# Computed minimum direct gaps of crystals that contain titanium

The values below were calculated, not measured. They cover minimum direct gaps for 9 crystals that contain titanium and were obtained with PBEsol in GPAW. These calculations used structures relaxed previously with PBE. Unlike the other columns, the mean atomic mass followed directly from the formula.

```
crystal,minimum direct gap (eV),mean atomic mass (u)
HfTiSi2O8 (I-4m2),2.633,34.2
PbTiO3 (I4/m),2.326,60.6
SrTiO3 (I4/mcm),1.872,36.7
BaTi2PbO6 (Pmm2),2.583,53.6
TiO2 (P3_221),3.397,26.6
SrTi2PbO6 (Amm2),2.473,48.7
SrTiO3 (Amm2),2.499,36.7
Sr2TiSnO6 (Pmm2),2.926,43.8
ZrTi3O8 (Cmmm),2.045,30.2
```

The data gave no sign of a clear link between mean atomic mass and minimum direct gap. At the top of the range in minimum direct gap stood TiO2 with 3.397 eV, and at the bottom SrTiO3 (I4/mcm) with 1.872 eV.